# Results for crystals that contain rhodium: mean nearest-neighbour distance and density of states near the Fermi level

For this sheet I ran PBE calculations in SIESTA on 13 crystals that contain rhodium. The table gives the resulting mean nearest-neighbour distance and density of states near the Fermi level.

| crystal | mean nearest-neighbour distance (Å) | DOS within 0.2 eV of the Fermi level (states/eV per atom) |
|---|---|---|
| Al3CuPtRh3 (P4mm) | 2.5814 | 0.240 |
| LaRh2Si2 (I4/mmm) | 2.5953 | 0.562 |
| FeNiPdRh (Pmmm) | 2.6215 | 0.730 |
| RhS2 (Pnnm) | 2.3769 | 0.756 |
| Al4CuRh (I422) | 2.5703 | 0.396 |
| NiRhAs (P4/nmm) | 2.4054 | 0.193 |
| Rh2Pb2O5 (P4/mmm) | 2.1671 | 0.796 |
| Al3CoRh (P3m1) | 2.4806 | 0.718 |
| PtRhRu2 (P3m1) | 2.6808 | 1.316 |
| RhIrO4 (Cmmm) | 1.9674 | 0.539 |
| Al2Cu5Rh (R-3m) | 2.4931 | 0.313 |
| TaRh3 (Cu3Au type) | 2.7544 | 0.569 |
| CaRh2P2 (I4/mmm) | 2.4857 | 0.597 |

In this table I find no clear relation between the mean nearest-neighbour distance and the density of states near the Fermi level. The mean nearest-neighbour distance is largest for TaRh3, with 2.7544 Å, and smallest for RhIrO4, with 1.9674 Å.